The following values of the band gaps refer to 9 crystals that contain oxygen and were obtained from PBE calculations performed with SIESTA. The calculations start from structures that had already been relaxed at the PBEsol level. The mean atomic mass in the table is not a result of the calculations but follows directly from the chemical formula.

```
crystal    structure  mean atomic mass (u)  band gap (eV)
NbSnPb2O6       I4mm                  72.2          0.000
BaSrV2O6       P-6m2                  42.3          0.000
AlIn3O6           Pm                  46.7          0.663
Hf2TiGeO8      P-4m2                  50.5          1.396
Ba2TaBiO6      Fm-3m                  76.1          2.665
Sr2ZrHfO6       Pmm2                  54.1          3.491
NaLaHf2O6     P4/mmm                  61.5          3.557
HfO2        I4_1/amd                  70.2          4.415
ScAl2GaO6         R3                  26.5          4.673
```

Comparing the mean atomic mass with the band gap across the table reveals no evident trend. The 4 crystals that contain hafnium have a mean band gap of 3.215 eV, against 1.600 eV for the remaining entries. As a rule, the band gaps obtained with PBE are smaller than measured band gaps. The calculations do not show that every one of these crystals can be produced, and a number of them are purely hypothetical.